Using CP2K at the optB88-vdW level, we calculated the density, lattice parameter a and band gap of 6 crystals of space group I-4m2 that contain phosphorus. The values are listed below. The mean atomic mass needs no calculation, since it follows from the formula alone.

```
crystal    density (g/cm³)  a (Å)  band gap (eV)  mean atomic mass (u)
In3As2P                5.0   4.34           0.00                 87.55
Al2GaP3                2.9   3.90           1.78                 36.10
AlIn2Sb2P              4.7   4.44           0.00                 88.52
AlGa4P5                3.6   3.91           1.57                 46.07
AlGa2As2P              4.2   4.02           0.93                 57.87
Al3As2P                3.2   4.00           1.72                 43.63
```

As the mean atomic mass becomes higher, the lattice parameter a mostly becomes larger too, with some exceptions. Compare AlGa4P5 with Al3As2P: AlGa4P5 has the higher mean atomic mass (46.07 u against 43.63 u) but the smaller lattice parameter a (3.91 Å against 4.00 Å).

The largest lattice parameter a here is that of AlIn2Sb2P, 4.44 Å, and the smallest is found for Al2GaP3, 3.90 Å. The 3 crystals that contain gallium have a mean lattice parameter a of 3.94 Å, compared with 4.26 Å for the others.